Volume per atom and band gap of crystals that contain phosphorus

Calculations with LDA, run in GPAW, supplied the volume per atom and band gap of the 20 crystals that contain phosphorus collected in the table below.

| crystal | structure | volume per atom (Å³) | band gap (eV) |
|---|---|---|---|
| BaCuP | P6_3/mmc | 21.99 | 0.00 |
| ZrP | rock salt | 17.56 | 0.00 |
| Y2PS | P4/mmm | 20.61 | 0.00 |
| In4As3P | Pc | 26.53 | 0.00 |
| ZnSiAsP | I2_12_12_1 | 19.47 | 0.96 |
| Al3BP4 | Cc | 17.62 | 0.92 |
| AlB3P2N2 | Pmm2 | 12.97 | 0.00 |
| TaP | I4_1md | 15.19 | 0.00 |
| Cu3BiAs2P | P-6m2 | 23.34 | 0.00 |
| B4BiP3 | Amm2 | 13.19 | 0.00 |
| GaAlP2 | Pmc2_1 | 20.09 | 1.28 |
| GaInAsP | P3m1 | 23.49 | 0.00 |
| In3SbP2 | P3m1 | 27.29 | 0.00 |
| K5AuAsP | P6_3mc | 30.60 | 0.51 |
| Ga4Sb3P | P-43m | 25.56 | 0.00 |
| TaFeP | Pnma | 12.11 | 0.00 |
| Nb3AsP2 | Cc | 15.77 | 0.00 |
| Ga3InP4 | P-43m | 21.14 | 1.18 |
| Sr2PCl | R-3m | 27.64 | 1.11 |
| Y4PS3 | Pm-3m | 20.19 | 0.00 |

The largest volume per atom in the table belongs to K5AuAsP, at 30.60 Å³, while TaFeP sits at the other end with 12.11 Å³. No consistent relation between the band gap and the volume per atom emerges from these values. Among the 3 entries that contain boron, the mean volume per atom is 14.59 Å³, while for the others it is 21.68 Å³. As a rule, LDA yields band gaps somewhat smaller than those obtained by measurement.